## Table of volume per atom and Grüneisen parameter for crystals that contain strontium

Here the calculated volume per atom and Grüneisen parameter are shown for 7 crystals that contain strontium. The values come from PET-OMAD-S calculations carried out in UPET 0.3.1.

```
crystal   structure  volume per atom (Å³)  Grüneisen parameter at 300 K
Sr3CaO4       Pm-3m                16.066                          2.30
BaSrF4       P4/mmm                17.649                          1.81
Sr3CaS4       Pm-3m                25.620                          1.55
Sr3CaSe4      Pm-3m                28.723                          1.50
Ba3SrS4       Pm-3m                30.724                          1.62
SrPb3Te4      Pm-3m                34.216                          1.93
Sr3CaTe4      Pm-3m                34.827                          1.90
```

There is no clear connection here between the Grüneisen parameter and the volume per atom.